Point defects in crystals that contain gallium: density of states near the Fermi level and substitution energy

Each row of the table is one of 7 point defects in crystals that contain gallium. The columns give the density of states near the Fermi level and substitution energy. These are results of PBEsol calculations in GPAW.

| crystal | crystal structure | defect | DOS within 0.4 eV of the Fermi level (states/eV per atom) | substitution energy (eV) |
|---|---|---|---|---|
| Li3Ga2Ag3 | P-6m2 | Cd-doped, cell of 24 atoms | 0.3 | −0.011 |
| CaGaGe | P6_3/mmc | As-doped, cell of 36 atoms | 0.2 | −0.055 |
| Ga3Te4 | I4_1/amd | Ge-doped, cell of 28 atoms | 0.3 | 0.350 |
| LiGaTe2 | R3m | Ti-doped, cell of 28 atoms | 0.2 | −0.136 |
| LiGa2Ir | Heusler | Sn-doped, cell of 32 atoms | 0.4 | 0.579 |
| CaGaAgSb2 | P3m1 | Lu-doped, cell of 30 atoms | 0.3 | 0.218 |
| MgGaNi2 | Heusler | In-doped, cell of 32 atoms | 0.6 | 0.309 |

The substitution energy and the density of states near the Fermi level tend to rise together. There may be exceptions. Not every pair follows the trend. For Ge-doped Ga3Te4, the substitution energy is 0.350 eV and the density of states near the Fermi level is 0.3 states/eV per atom. For In-doped MgGaNi2, they are 0.309 eV and 0.6 states/eV per atom. So Ge-doped Ga3Te4 has the higher substitution energy but the lower density of states near the Fermi level.